Sheets that contain selenium: band gap, energy above the bulk, mean nearest-neighbour distance and layer spacing

Calculated values of band gap, energy above the bulk, mean nearest-neighbour distance and layer spacing for 6 sheets that contain selenium follow. Method: LDA. Program: Quantum ESPRESSO 7.5.

```
crystal      form  band gap (eV)  energy above the bulk (J/m²)  mean nearest-neighbour distance (Å)  layer spacing (Å)
PtSeS    2 layers            0.3                           0.4                               2.4192              4.707
ZrSeS    3 layers            0.3                           0.2                               2.5718              5.807
NbSe2    4 layers            0.0                           0.4                               2.5697              6.051
MoSe2    2 layers            1.1                           0.2                               2.5013              6.357
Al2TeSe  3 layers            1.0                           0.2                               2.5300              8.224
TiNbSe   2 layers            0.0                           0.4                               2.6169              9.443
```

Energy above the bulk and band gap tend to run opposite ways: a higher energy above the bulk mostly means a smaller band gap.